In the table, 8 crystals that contain oxygen are given with their band gaps, which were obtained from revPBE0 calculations in VASP 6.6.1. All structures had been relaxed beforehand, with r2SCAN. No calculation is needed for the mean atomic mass, which is given by the formula.

```
crystal  structure  mean atomic mass (u)  band gap (eV)
SiO2         Fd-3m                    20           8.09
AlO         I4/mmm                    21           4.47
ZrO2        Pca2_1                    41           6.31
GaO         I4/mmm                    43           3.55
Zr3HfO8         P1                    48           6.35
ZrHfO4          Pc                    56           6.38
ZrHf3O8         P1                    63           6.56
InO         I4/mmm                    65           2.30
```

When the band gap and the mean atomic mass are compared across the table, no consistent relation is found.